# Results for crystals of space group R-3m: lattice thermal conductivity at 300 K and band gap

For 14 crystals of space group R-3m I computed the lattice thermal conductivity at 300 K and band gap with PBEsol in VASP. The table gives the results. I cannot tell from calculations of this kind whether all of these crystals can be made, and some exist only on paper.

```
crystal     lattice thermal conductivity at 300 K (W/(m K))  band gap (eV)
GaSb                                                     18          0.000
InAgO2                                                   19          0.256
GaIn3Cd2O8                                               12          0.995
RbLuTe2                                                   2          1.161
ScGa2InN4                                                 6          1.295
Sr2PCl                                                    2          1.325
Ca2PI                                                     2          1.478
Sc2GaInN4                                                 7          1.633
Li4NCl                                                    3          1.696
ZnCN2                                                     5          1.982
ZnSiN2                                                   13          2.226
Ba2AgClO2                                                 3          2.705
GaAl3N4                                                  19          3.057
BaSiF6                                                    3          7.640
```

For the 3 crystals that contain chlorine, the lattice thermal conductivity at 300 K averages 3 W/(m K), while the others average 10 W/(m K). In this table I see no clear relation between the band gap and the lattice thermal conductivity at 300 K.